The table lists the volume per atom, density and density of states near the Fermi level of 9 crystals of space group P3m1, calculated with PBEsol in VASP 6.6.1.

```
crystal      volume per atom (Å³)  density (g/cm³)  DOS within 0.2 eV of the Fermi level (states/eV per atom)
Co2PtRh                     12.65           13.646                                                        1.1
Al4Ni3Cu2Pt                 13.62            7.388                                                        0.5
Ta2VWP4                     14.56           10.273                                                        0.3
InNi3AgBi                   15.27           11.015                                                        0.5
Ge3Sn2C3                    15.87            6.425                                                        0.3
In2NiPd                     17.83            9.191                                                        0.7
CdCu3S4                     18.55            4.826                                                        0.7
MgGeSbN                     20.46            4.722                                                        0.1
CaAlCuSb2                   25.35            4.901                                                        0.1
```

A larger volume per atom mostly goes with a lower density in this table. Against this tendency, InNi3AgBi has a larger volume per atom than Al4Ni3Cu2Pt (15.27 Å³ against 13.62 Å³) and still a higher density (11.015 g/cm³ against 7.388 g/cm³). Density is mean atomic mass over volume per atom. So even though InNi3AgBi has more volume per atom than Al4Ni3Cu2Pt, its heavier atoms, 101 u on average against 61 u, make it the denser of the two. CaAlCuSb2 has the largest volume per atom in the table, 25.35 Å³, and Co2PtRh the smallest, 12.65 Å³.